**Computed values for crystals that contain germanium: Fermi velocity and formation energy**

Calculations with rev-vdW-DF2 in VASP give the Fermi velocity and formation energy of the 13 crystals that contain germanium listed in the table below. The mean atomic mass needs no calculation of this kind, since the formula determines it.

| crystal | mean Fermi velocity (×10⁵ m/s) | mean atomic mass (u) | formation energy (eV/atom) |
|---|---|---|---|
| Ge2C (I4/mmm) | 8.70 | 52.4 | 1.31 |
| GeC (rock salt) | 7.04 | 42.3 | 1.19 |
| BeGeTeC (R3m) | 7.07 | 55.3 | 0.64 |
| TaGe (R-3m) | 4.92 | 126.8 | 0.46 |
| SiGe2 (I4/mmm) | 11.02 | 57.8 | 0.42 |
| VGeSnC (P3m1) | 5.13 | 63.6 | 0.37 |
| HfGeSnC (R3m) | 7.06 | 95.5 | 0.19 |
| WGe2 (I4/mmm) | 4.62 | 109.7 | 0.07 |
| GeSe (zinc blende) | 3.66 | 75.8 | 0.05 |
| GeTe (Cmcm) | 4.75 | 100.1 | 0.01 |
| GeSe2 (CdI2 type) | 3.30 | 76.9 | −0.13 |
| CaGe2 (I4/mmm) | 5.72 | 61.8 | −0.28 |
| Ti2SiGe (Pmmm) | 3.46 | 49.1 | −0.50 |

On the whole, the formation energy is higher where the Fermi velocity is higher. This is a tendency, not a strict law. Exceptions exist, and CaGe2 and WGe2 provide one. Although CaGe2 has the higher Fermi velocity of the two, 5.72 ×10⁵ m/s against 4.62 ×10⁵ m/s, its formation energy of −0.28 eV/atom is lower than that of WGe2, 0.07 eV/atom. The highest Fermi velocity in the table belongs to SiGe2 (11.02 ×10⁵ m/s), the lowest to GeSe2 (3.30 ×10⁵ m/s).